## Calculated density of states near the Fermi level and work function of films with (001) faces

For 10 films with (001) faces, the density of states near the Fermi level and work function are given in the following table. The values were obtained from calculations with rVV10 in VASP. For the relaxation of the crystal structures, which was done before these calculations, PBEsol had been used.

\begin{tabular}{lrrrr}
\hline
crystal & crystal structure & film & DOS within 0.2 eV of the Fermi level (states/eV per atom) & work function (eV) \\
\hline
Ta(001) & bcc & 14.8 Å & 0.957 & 4.2 \\
ZrC(001) & rock salt & 18.7 Å & 0.119 & 4.2 \\
W2MoSi6(001) & Fmmm & 20.4 Å & 0.325 & 4.5 \\
GaAu(001) & Pnma & 12.7 Å & 0.346 & 4.5 \\
Ag(001) & fcc & 12.2 Å & 0.270 & 4.5 \\
MoSi2(001) & I4/mmm & 7.8 Å & 0.471 & 4.6 \\
FeGe(001) & P2\_13 & 9.2 Å & 0.992 & 4.6 \\
NiSi(001) & Pmmn & 18.7 Å & 0.360 & 4.7 \\
Co(001) & – & 10 Å, Co at the surface & 1.116 & 4.9 \\
Pd(001) & fcc & 15.5 Å & 2.151 & 5.4 \\
\hline
\end{tabular}

When the crystals are compared in pairs, the one with the larger work function usually also has the higher density of states near the Fermi level. Not all crystals follow the trend, as W2MoSi6(001) and Ta(001) show. The work function is larger for W2MoSi6(001) (4.5 eV versus 4.2 eV), but the density of states near the Fermi level of W2MoSi6(001), 0.325 states/eV per atom, is lower than that of Ta(001), 0.957 states/eV per atom. For Pd(001), the density of states near the Fermi level is highest in the table, at 2.151 states/eV per atom. For ZrC(001), it is lowest, at 0.119 states/eV per atom.